Table of lattice parameter a, formation energy and lattice parameter b for crystals of space group P2_1 that contain iridium

Values of lattice parameter a, formation energy and lattice parameter b for 6 crystals of space group P2_1 that contain iridium. They were calculated in MACE 0.3.16 with MACE-MPA-0.

\begin{tabular}{lrrr}
\hline
crystal & a (Å) & formation energy (eV/atom) & b (Å) \\
\hline
CoIrGe2 & 4.8073 & -0.194 & 4.7754 \\
CoIrSiGe & 4.6844 & -0.387 & 4.6466 \\
RhIrSb2Se2 & 6.2551 & -0.505 & 6.2546 \\
CoIrSi2 & 4.5698 & -0.600 & 4.5877 \\
Al2CoIr & 4.7220 & -0.634 & 4.7689 \\
IrRuSi2 & 4.7090 & -0.635 & 4.7024 \\
\hline
\end{tabular}

Ranking by lattice parameter a gives exactly the ranking by lattice parameter b.